# Crystals that contain oxygen compared by refractive index and birefringence

This table holds refractive index and birefringence for 9 crystals that contain oxygen. The values come from PBEsol calculations run in the unnamed plane-wave code. All structures used here come from a prior relaxation with PBE. Mean atomic masses are listed for reference. They follow from the formula alone.

```
crystal     structure  long-wavelength refractive index  mean atomic mass (u)  birefringence, extraordinary less ordinary index
CaSb2O6         P-31m                             1.923                    42                                            −0.216
SrSb2O6         P-31m                             1.887                    47                                            −0.209
PbZrO3           P4mm                             2.478                    69                                            −0.075
ZrTiPb2O6        I4mm                             2.556                    65                                            −0.075
Ba3CaNb2O9      P-3m1                             2.193                    52                                            −0.058
PbSb2O6         P-31m                             2.141                    61                                            −0.058
Ba3MgNb2O9      P-3m1                             2.216                    51                                            −0.041
Ba3Nb2ZnO9      P-3m1                             2.275                    54                                            −0.031
ZrSiO4       I4_1/amd                             2.055                    31                                             0.059
```

ZrTiPb2O6 tops the table in refractive index with 2.556, while SrSb2O6 comes last with 1.887. In most pairs, the crystal with the higher refractive index also has the higher mean atomic mass. Ba3MgNb2O9 and PbSb2O6 go against this. The refractive index is 2.216 for Ba3MgNb2O9 and 2.141 for PbSb2O6, while the mean atomic mass is 51 u for Ba3MgNb2O9 and 61 u for PbSb2O6, so Ba3MgNb2O9 has the lower mean atomic mass despite its higher refractive index.